# Overview of distance to the site's neighbours and change in volume per atom in point defects in crystals that contain cadmium

The table below lists the distance to the site's neighbours and change in volume per atom of 7 point defects in crystals that contain cadmium, all calculated with MACE-MPA-0 in MACE 0.3.16.

| crystal | crystal structure | defect | mean distance to neighbours (Å) | change in volume (%) |
|---|---|---|---|---|
| CdSO4 | Pmn2_1 | H-doped, cell of 24 atoms | 1.4047 | 1.46 |
| Cd2TeSe | R3m | Al-doped, cell of 28 atoms | 2.5419 | −1.06 |
| Cd4Te2SeS | R3m | As-doped, cell of 32 atoms | 2.6086 | −1.24 |
| CdCuAgSiSe4 | I-4 | Ga-doped, cell of 32 atoms | 2.6638 | −0.64 |
| Lu2CdS4 | spinel | Bi-doped, cell of 28 atoms | 2.6927 | 0.99 |
| ZnCd6Te7 | Cm | 8.33% In | 2.8802 | 0.54 |
| ZnCdTe2 | P3m1 | Bi-doped, cell of 36 atoms | 3.0470 | 1.17 |

Across these crystals, the change in volume per atom and the distance to the site's neighbours do not appear to be related in any obvious way.